Calculated density and mean nearest-neighbour distance for crystals that contain bismuth

Table lists 15 crystals that contain bismuth with density and mean nearest-neighbour distance, calculated with PBEsol+D3 in GPAW.

| crystal | density (g/cm³) | mean nearest-neighbour distance (Å) |
|---|---|---|
| AlBiS3 (R3c) | 5.36 | 2.45 |
| Ga4BiP3 (P-43m) | 5.33 | 2.43 |
| CsNa2Bi (Heusler) | 4.93 | 3.49 |
| LiMgBi (half-Heusler) | 5.33 | 2.90 |
| SrAl2Bi2 (P6_3/mmc) | 6.01 | 2.80 |
| Bi2Se3 (R-3m) | 8.03 | 2.88 |
| In2BiP (P-4m2) | 6.43 | 2.65 |
| InBiS3 (R3c) | 5.86 | 2.58 |
| In2BiAs (P-4m2) | 6.69 | 2.71 |
| Li3Bi (P6_3/mmc) | 4.81 | 2.70 |
| Li4Mg4BiAs3 (P-43m) | 3.80 | 2.69 |
| BiSbTeSe2 (R3m) | 7.36 | 2.89 |
| Li2Mg2BiAs (P-4m2) | 4.39 | 2.73 |
| BiSbTe2Se (R3m) | 7.46 | 2.97 |
| GaBiS3 (R3c) | 5.81 | 2.46 |

The highest density belongs to Bi2Se3 (8.03 g/cm³) and the lowest to Li4Mg4BiAs3 (3.80 g/cm³). Mean nearest-neighbour distance and density show no consistent trend here.